This table gives the band gap and elastic constant C11 of 10 crystals of space group Fm-3m that contain oxygen. Every value was computed with PBE using GPAW 26.7.0.

```
crystal,band gap (eV),C11 (GPa)
Sr2HfGeO6,4.14,313
Ba2LaNbO6,3.08,238
Sr2TiSnO6,3.08,290
Ba2MgWO6,2.86,192
Sr2MgWO6,2.85,234
Ba2TiSnO6,2.70,263
HfTiPb2O6,2.44,299
CaTa2O6,2.10,461
SrSn2PbO6,1.15,271
Ba2TiNbO6,0.00,291
```

Here, band gap and elastic constant C11 show no consistent connection. Sr2HfGeO6 has the largest band gap in the table, at 4.14 eV, and Ba2TiNbO6 the smallest, at 0.00 eV.